The Fermi velocity and formation energy of 13 crystals of space group P6/mmm were computed with CP2K, using PBE, and are shown in the following table.

| crystal | mean Fermi velocity (×10⁵ m/s) | formation energy (eV/atom) |
|---|---|---|
| BaSi2 | 5.41 | -0.268 |
| SrSi2 | 6.02 | -0.241 |
| MgB2 | 8.61 | -0.058 |
| LaCu2 | 5.42 | -0.217 |
| LaRu2 | 3.29 | 0.042 |
| ZrTi2 | 2.43 | 0.034 |
| Li2Pd | 8.35 | -0.372 |
| SrGe2 | 7.63 | -0.423 |
| HfC2 | 8.97 | 0.754 |
| Ag2Hg | 12.10 | 0.107 |
| MoB2 | 6.42 | -0.288 |
| WB2 | 7.45 | -0.097 |
| Li2Ag | 8.33 | -0.162 |

The highest formation energy in the table belongs to HfC2, at 0.754 eV/atom. The lowest belongs to SrGe2, at -0.423 eV/atom. Sorting the crystals by Fermi velocity does not bring the formation energy into any recognisable order.